For 7 films with (110) faces, the band gap and electron affinity given below were obtained from revTPSS calculations carried out in VASP. The calculations were performed on structures relaxed beforehand with r2SCAN.

```
crystal       crystal structure    film  band gap (eV)  electron affinity (eV)
TaRhO4(110)              I4_1md   9.5 Å           0.64                     5.8
InAs(110)           zinc blende   8.6 Å           0.97                     4.0
MgTe2(110)                 Pa-3   7.4 Å           1.10                     3.8
Ag4WO4(110)              I4/mmm   9.9 Å           1.06                     3.7
NaNO2(110)                 Imm2   9.1 Å           2.78                     3.0
LiSi2N3(110)             Cmc2_1  13.8 Å           3.87                     1.6
LiCl(110)             rock salt  14.3 Å           5.53                     1.3
```

Band gap and electron affinity are negatively correlated in this set: crystals whose band gap is larger mostly have a smaller electron affinity. The trend does not hold for MgTe2(110) and Ag4WO4(110). Although the band gap of MgTe2(110), 1.10 eV, is larger than that of Ag4WO4(110), 1.06 eV, the electron affinity of MgTe2(110) (3.8 eV) is larger than that of Ag4WO4(110) (3.7 eV).